## A table of films that contain zinc with their mean nearest-neighbour distance, surface energy and band gap

The table below lists the mean nearest-neighbour distance, surface energy and band gap of 11 films that contain zinc, all calculated with r2SCAN in the unnamed code.

```json
[
  {"crystal": "Ti2ZnSn(110)", "crystal structure": "Pmmm", "film": "4.7 Å", "mean nearest-neighbour distance (Å)": 2.731, "surface energy (J/m²)": 1.315, "band gap (eV)": 0.000},
  {"crystal": "ZnHgSe2(100)", "crystal structure": "Pna2_1", "film": "7.2 Å", "mean nearest-neighbour distance (Å)": 2.443, "surface energy (J/m²)": 0.244, "band gap (eV)": 1.401},
  {"crystal": "ZnCuAgPt(110)", "crystal structure": "Pmm2", "film": "6.7 Å", "mean nearest-neighbour distance (Å)": 2.609, "surface energy (J/m²)": 1.182, "band gap (eV)": 0.000},
  {"crystal": "ZnInAsTe(11-20)", "crystal structure": "R3m", "film": "6.4 Å", "mean nearest-neighbour distance (Å)": 2.523, "surface energy (J/m²)": 0.485, "band gap (eV)": 1.053},
  {"crystal": "Zn4SeS3(11-20)", "crystal structure": "P3m1", "film": "3.8 Å", "mean nearest-neighbour distance (Å)": 2.262, "surface energy (J/m²)": 0.379, "band gap (eV)": 3.539},
  {"crystal": "ScZnAlO4(11-20)", "crystal structure": "R3m", "film": "8.0 Å", "mean nearest-neighbour distance (Å)": 1.888, "surface energy (J/m²)": 1.335, "band gap (eV)": 3.646},
  {"crystal": "ZnP2(010)", "crystal structure": "Pna2_1", "film": "7.6 Å", "mean nearest-neighbour distance (Å)": 2.235, "surface energy (J/m²)": 1.203, "band gap (eV)": 0.000},
  {"crystal": "Zn4HgTe2Se3(11-20)", "crystal structure": "R3m", "film": "6.2 Å", "mean nearest-neighbour distance (Å)": 2.487, "surface energy (J/m²)": 0.266, "band gap (eV)": 1.872},
  {"crystal": "BaZnF4(010)", "crystal structure": "Cmc2_1", "film": "7.3 Å", "mean nearest-neighbour distance (Å)": 2.096, "surface energy (J/m²)": 0.333, "band gap (eV)": 5.396},
  {"crystal": "Mg3Zn2CdO6(10-10)", "crystal structure": "P31m", "film": "10.0 Å", "mean nearest-neighbour distance (Å)": 1.944, "surface energy (J/m²)": 1.294, "band gap (eV)": 2.245},
  {"crystal": "ZnMoO4(110)", "crystal structure": "P2/c", "film": "3.6 Å", "mean nearest-neighbour distance (Å)": 1.786, "surface energy (J/m²)": 0.652, "band gap (eV)": 3.620}
]
```

The band gap and the mean nearest-neighbour distance tend to move in opposite directions: crystals with a larger band gap usually have a smaller mean nearest-neighbour distance. One exception: Zn4HgTe2Se3(11-20) has a larger band gap than ZnP2(010) (1.872 eV against 0.000 eV), while its mean nearest-neighbour distance is larger (2.487 Å against 2.235 Å). The same kind of exception appears with BaZnF4(010) and ZnMoO4(110). Here BaZnF4(010) is the one with the larger band gap, 5.396 eV as opposed to 3.620 eV, yet the mean nearest-neighbour distance of BaZnF4(010), 2.096 Å, is larger than the 1.786 Å found for ZnMoO4(110).